Using PBE as implemented in the unnamed code, we computed the density and volume per atom of 11 crystals with the cubic Laves structure. The table below summarizes these values. Unlike the other columns, the mean atomic mass comes from the formula rather than from the calculations.

```
crystal,density (g/cm³),mean atomic mass (u),volume per atom (Å³)
RhOs2,17.24,161,15.52
Hf2Ru,13.02,153,19.48
TiHg2,11.75,150,21.15
AuRh2,13.89,134,16.05
CsCd2,5.22,119,37.96
In2As,6.31,102,26.71
AgBr2,5.00,89,29.65
Ca2Ta,5.27,87,27.42
K2Ta,4.58,86,31.32
AlCd2,6.05,84,23.02
Sc2Cr,3.53,47,22.23
```

Crystals with a higher density tend to have a smaller volume per atom. Compare CsCd2 with Sc2Cr. The density is higher for CsCd2 (5.22 g/cm³ against 3.53 g/cm³), but the volume per atom of CsCd2 is larger (37.96 Å³ against 22.23 Å³). That CsCd2 is denser than Sc2Cr despite its larger volume per atom is explained by the mass of its atoms, which average 119 u against 47 u.